For 18 crystals of space group Pnma that contain sulfur, we calculated the band gaps with HSE06@PBE, using GPAW 26.7.0. The results are given below. Structural relaxation had been carried out with PBEsol before the present calculations. The mean atomic mass is not a calculated result but follows directly from the chemical formula.

| crystal | mean atomic mass (u) | band gap (eV) |
|---|---|---|
| Li2S | 15.31 | 4.905 |
| MgSO4 | 20.06 | 7.787 |
| AlHS2 | 23.03 | 3.943 |
| Na2S | 26.01 | 3.229 |
| ZnSO4 | 26.91 | 6.144 |
| KNaS | 31.38 | 3.681 |
| SnSO4 | 35.79 | 5.149 |
| K2S | 36.75 | 3.425 |
| CaZrS3 | 45.50 | 1.478 |
| CsCSN | 47.75 | 5.400 |
| SrSnS3 | 60.50 | 1.458 |
| CaHfS3 | 62.95 | 1.515 |
| BaZrS3 | 64.95 | 2.035 |
| Sn2S3 | 66.72 | 1.028 |
| La2S2O | 71.59 | 3.195 |
| TaAgS3 | 77.00 | 1.386 |
| CdBiS2Cl | 84.19 | 2.891 |
| BiSI | 122.65 | 2.461 |

Crystals with a larger band gap tend to have a lower mean atomic mass. Compared with Na2S, CsCSN has a larger band gap (5.400 eV against 3.229 eV) but a higher mean atomic mass (47.75 u against 26.01 u), contrary to the trend. In the series Li2S 4.905 eV, Na2S 3.229 eV, K2S 3.425 eV, the band gap does not change in one direction down the group. The largest band gap in the set belongs to MgSO4, at 7.787 eV, while Sn2S3 has the smallest band gap, at 1.028 eV.